Here you will find calculated values of the minimum direct gaps for 9 crystals of four elements. The calculations were done with r2SCAN in GPAW. All crystal structures in this set come from an earlier relaxation with PBEsol. The column with the mean atomic mass is derived from the formula of each crystal rather than calculated.

```
crystal     structure  mean atomic mass (u)  minimum direct gap (eV)
LiScAs2O7          C2                  28.5                      4.4
Sc2GaInO6          Cm                  37.0                      4.2
Ba2TiSnO6       Fm-3m                  53.7                      3.5
Sr2HfTiO6        I4/m                  49.8                      3.3
NaLiI2O6           Pc                  38.0                      2.5
Al2GaAsP2       I-4m2                  43.4                      2.1
Ga5InAs3P3         Pm                  65.1                      1.3
CsSr2AsI2       P-6m2                 106.1                      0.9
BaTiAg2Se4       I222                  89.6                      0.3
```

In most cases, a crystal whose minimum direct gap is larger has a mean atomic mass that is lower, although there are exceptions. Not every pair follows the trend. Ba2TiSnO6, whose minimum direct gap is larger than that of NaLiI2O6 (3.5 eV versus 2.5 eV), has a mean atomic mass of 53.7 u, which is higher than the 38.0 u found for NaLiI2O6. The mean minimum direct gap is 3.6 eV for the 5 crystals that contain oxygen and 1.2 eV for all the others. The minimum direct gap ranges from 0.3 eV for BaTiAg2Se4 to 4.4 eV for LiScAs2O7.